Using the unnamed code, I obtained the density and mean nearest-neighbour distance of 7 crystals that contain silicon at the r2SCAN+D3(BJ)+SOC level. These calculated values are listed in the table. The mean atomic mass column requires no calculation, as it is determined by the formula of each crystal.

```
crystal,density (g/cm³),mean atomic mass (u),mean nearest-neighbour distance (Å)
Zr3Ti3SiGe2 (P-62m),6.17,65.62,2.6682
Ti3Si (Pmmn),4.71,42.92,2.6623
SiSn (P6_3mc),4.54,73.40,2.5900
LaRhSi (P2_13),6.97,89.97,2.5865
Ti3Nb3SiGe2 (P-62m),6.89,66.18,2.5841
Ti3Ta3SiGe2 (P-62m),10.05,95.53,2.5749
PtSi2 (Pnnm),8.85,83.75,2.3786
```

The calculated density is lowest for SiSn, with 4.54 g/cm³, and highest for Ti3Ta3SiGe2, with 10.05 g/cm³. Crystals with a higher density tend to have a smaller mean nearest-neighbour distance, although the trend is not strict. The trend breaks down for Zr3Ti3SiGe2 relative to SiSn. Its density is higher, at 6.17 g/cm³ against 4.54 g/cm³, but its mean nearest-neighbour distance is larger, at 2.6682 Å against 2.5900 Å.